## Net spin moment per atom and density of crystals of space group Pmm2

For 12 crystals of space group Pmm2, the net spin moment per atom and density were calculated with PBE, using VASP. The values are given in the table below.

| crystal | net moment per atom (μB) | density (g/cm³) |
|---|---|---|
| MnCo2Pt | 1.67 | 11.961 |
| Fe3Ni5 | 1.36 | 8.533 |
| ZnCdFeNi | 0.74 | 8.434 |
| Mn3NiPdPt | 2.22 | 10.155 |
| NiCu2Pt | 0.06 | 12.420 |
| Fe3WMo2Ge2 | 0.76 | 10.271 |
| Mn2Ni6Pd3Pt | 1.04 | 10.439 |
| FeNi2Pt | 1.19 | 12.248 |
| Ti2NbAl3Co2 | 0.16 | 5.492 |
| CoAg3 | 0.43 | 9.789 |
| TaFePb2O6 | 0.43 | 9.302 |
| Co7W | 1.08 | 10.842 |

In this set of crystals, the density shows no clear dependence on the net spin moment per atom. For the 5 crystals that contain platinum, the mean density is 11.445 g/cm³. For the remaining crystals it is 8.952 g/cm³.